**Data on volume per atom, lattice parameter c and band gap for crystals of space group C2/c**

The table lists volume per atom, lattice parameter c and band gap for 6 crystals of space group C2/c, calculated with LAK in VASP.

\begin{tabular}{lrrr}
\hline
crystal & volume per atom (Å³) & c (Å) & band gap (eV) \\
\hline
Nb2O5 & 12.6 & 5.6825 & 3.000 \\
VPO5 & 11.2 & 7.0255 & 1.509 \\
Ni5Ge3 & 12.7 & 6.4188 & 0.000 \\
Sr3Si2As4 & 27.9 & 7.4820 & 1.450 \\
V2O5 & 10.4 & 5.3738 & 1.600 \\
Ta2O5 & 12.2 & 5.5865 & 3.786 \\
\hline
\end{tabular}

The table shows a tendency for the lattice parameter c to be larger in crystals whose volume per atom is larger. The tendency does not hold in every case. Compare Nb2O5 and VPO5: the former has the larger volume per atom (12.6 Å³ against 11.2 Å³), but its lattice parameter c is smaller (5.6825 Å against 7.0255 Å).